Table of mean nearest-neighbour distance, density, lattice parameter c and formation energy for crystals of space group I4_1/a

The following table contains the calculated mean nearest-neighbour distance, density, lattice parameter c and formation energy for 11 crystals of space group I4_1/a. All values were obtained with SevenNet-0+D3(BJ) in SevenNet.

<table>
<tr><th>crystal</th><th>mean nearest-neighbour distance (Å)</th><th>density (g/cm³)</th><th>c (Å)</th><th>formation energy (eV/atom)</th></tr>
<tr><td>ZrHfSe4</td><td>2.700</td><td>7.04</td><td>13.1252</td><td>-1.2065</td></tr>
<tr><td>ZrHfS4</td><td>2.541</td><td>5.48</td><td>12.6037</td><td>-1.5500</td></tr>
<tr><td>BaWS4</td><td>2.359</td><td>4.53</td><td>15.6550</td><td>-1.1936</td></tr>
<tr><td>CaWS4</td><td>2.325</td><td>4.19</td><td>14.3597</td><td>-1.0598</td></tr>
<tr><td>ZrHfO4</td><td>2.061</td><td>8.20</td><td>10.4227</td><td>-3.5106</td></tr>
<tr><td>LiLuF4</td><td>1.951</td><td>6.23</td><td>10.4837</td><td>-3.8102</td></tr>
<tr><td>AgReO4</td><td>1.892</td><td>6.88</td><td>11.8164</td><td>-1.2912</td></tr>
<tr><td>GeSnO4</td><td>1.851</td><td>6.64</td><td>10.7494</td><td>-1.6916</td></tr>
<tr><td>HfGeO4</td><td>1.845</td><td>8.41</td><td>10.5077</td><td>-2.7362</td></tr>
<tr><td>SnSiO4</td><td>1.740</td><td>5.89</td><td>10.6542</td><td>-2.1805</td></tr>
<tr><td>HfSiO4</td><td>1.739</td><td>7.73</td><td>10.4076</td><td>-3.2541</td></tr>
</table>

The formation energy tended to be higher where the lattice parameter c was larger, with some exceptions. Compared with HfSiO4, LiLuF4 had a larger lattice parameter c (10.4837 Å against 10.4076 Å) but a lower formation energy (-3.8102 eV/atom against -3.2541 eV/atom), contrary to the trend. A similar lattice parameter c did not imply a similar formation energy: LiLuF4 (10.4837 Å) and SnSiO4 (10.6542 Å) had values of formation energy of -3.8102 eV/atom and -2.1805 eV/atom, respectively. The series ZrHfO4 10.4227 Å, ZrHfS4 12.6037 Å, ZrHfSe4 13.1252 Å differed only in one element, taken from successive rows of the same group, and the lattice parameter c grew monotonically.